### Results for crystals of space group P6_3/mmc: minimum direct gap and density

The following table contains 11 crystals of space group P6_3/mmc. For each, the minimum direct gap and density were computed with HSE06 in VASP.

<table>
<tr><th>crystal</th><th>minimum direct gap (eV)</th><th>density (g/cm³)</th></tr>
<tr><td>LiTaO2</td><td>2.726</td><td>9.666</td></tr>
<tr><td>LaAgO2</td><td>4.351</td><td>5.970</td></tr>
<tr><td>Ge</td><td>0.417</td><td>5.266</td></tr>
<tr><td>AlCuO2</td><td>3.988</td><td>5.099</td></tr>
<tr><td>AlCuSe2</td><td>2.203</td><td>4.697</td></tr>
<tr><td>SrO</td><td>3.998</td><td>4.228</td></tr>
<tr><td>NaBeSb</td><td>2.115</td><td>3.680</td></tr>
<tr><td>AlCuS2</td><td>2.793</td><td>3.452</td></tr>
<tr><td>KZnP</td><td>1.640</td><td>3.031</td></tr>
<tr><td>CaS</td><td>4.029</td><td>2.119</td></tr>
<tr><td>NaBeP</td><td>2.477</td><td>2.045</td></tr>
</table>

No crystal in the table exceeds the density of LiTaO2, which is 9.666 g/cm³, and none falls below that of NaBeP, which is 2.045 g/cm³. The minimum direct gap and the density do not appear to be related in any systematic way here. The mean density is 6.241 g/cm³ for the 4 crystals that contain oxygen and 3.470 g/cm³ for all other crystals in the table.